**Computed minimum direct gaps of crystals that contain strontium**

We calculate the minimum direct gaps of 9 crystals that contain strontium with PBE in GPAW 26.7.0 and collect the values in the table below. The mean atomic mass does not come from the calculations. It follows from the formula.

| crystal | mean atomic mass (u) | minimum direct gap (eV) |
|---|---|---|
| KSrVO4 (Pnma) | 34.5 | 3.75 |
| Sr4ScNbO8 (C2/m) | 44.0 | 2.38 |
| SrLi2Ta2O7 (I4/mmm) | 47.9 | 2.45 |
| SrSc2PbO6 (R32) | 48.1 | 0.50 |
| Ba2SrZr2SnO9 (P3m1) | 53.8 | 4.08 |
| SrCdTeO (Cmcm) | 85.9 | 0.29 |
| SrSnSe2 (R-3m) | 91.1 | 1.07 |
| CsSrBr3 (Pnma) | 92.0 | 4.55 |
| SrPbTe2 (R-3m) | 137.5 | 1.54 |

CsSrBr3 has the largest minimum direct gap in the table, 4.55 eV, and SrCdTeO the smallest, 0.29 eV. Knowing the minimum direct gap tells us little about the mean atomic mass here.